### Results for point defects in crystals that contain zirconium: defect formation energy and maximum shift of a host atom

In this table you will find 12 point defects in crystals that contain zirconium. I computed their defect formation energy and maximum shift of a host atom with PET-OMAD-S, running UPET.

```
crystal	crystal structure	defect	defect formation energy (eV)	max. shift of a host atom (Å)
ZrPtGe2	Pmn2_1	Zr interstitial, cell of 33 atoms	0.508	1.76
ZrCuSi2	P4/nmm	B interstitial, −1% biaxial strain in the (001) plane, cell of 33 atoms	0.783	0.35
Zr4Al2CN	P-3m1	C-on-N antisite, cell of 32 atoms	1.778	0.07
ZrHf	WC type	Hf vacancy, cell of 35 atoms	2.190	0.04
ZrMo2	I4_1/amd	Zr vacancy, −0.8% biaxial strain in the (001) plane, cell of 23 atoms	4.828	0.03
Zr2Hf2C3N	R-3m	C interstitial, cell of 33 atoms	3.931	0.61
Zr2Rh	I4/mcm	Zr-on-Rh antisite, cell of 24 atoms	3.583	0.09
Zr2TaC	P6_3/mmc	Ta interstitial, cell of 33 atoms	2.198	0.91
ZrOs	CsCl type	Os vacancy, cell of 31 atoms	0.555	0.04
Zr2CS	P6_3/mmc	S vacancy, cell of 31 atoms	4.065	0.04
Zr2HfAlC4	Pmmm	Zr-on-Hf antisite, cell of 32 atoms	0.166	0.02
Zr2Ir	I4/mcm	Ir interstitial, cell of 25 atoms	2.291	0.44
```

I find the highest defect formation energy for the Zr vacancy in ZrMo2, at 4.828 eV, and the lowest for the Zr-on-Hf antisite in Zr2HfAlC4, at 0.166 eV. I can make out no clear relation between defect formation energy and maximum shift of a host atom in this table. For the Hf vacancy in ZrHf and the Ta interstitial in Zr2TaC the defect formation energy is nearly the same, 2.190 eV and 2.198 eV, whereas the maximum shift of a host atom is clearly different, 0.04 Å and 0.91 Å.

The defect energies refer to neutral defects, with atoms taken from or given to the pure elements.